The table below lists the mean nearest-neighbour distance and bulk modulus of 6 crystals of space group P2_13, as calculated with LDA in VASP. The mean atomic mass is not a result of the calculations but follows directly from the chemical formula.

| crystal | mean nearest-neighbour distance (Å) | bulk modulus (GPa) | mean atomic mass (u) |
|---|---|---|---|
| RuSi | 2.371 | 237.1 | 65 |
| AlRu | 2.434 | 215.1 | 64 |
| RuGe | 2.435 | 206.1 | 87 |
| BeAu | 2.463 | 178.4 | 103 |
| RhSi | 2.468 | 259.0 | 65 |
| OsPb | 2.733 | 167.0 | 199 |

As a rule, those crystals whose mean atomic mass is higher also have a mean nearest-neighbour distance that is larger. Not every crystal fits. RuGe has a higher mean atomic mass than RhSi (87 u against 65 u), but a smaller mean nearest-neighbour distance (2.435 Å against 2.468 Å). At the upper end of the range of mean nearest-neighbour distances stands OsPb with 2.733 Å, and at the lower end RuSi with 2.371 Å.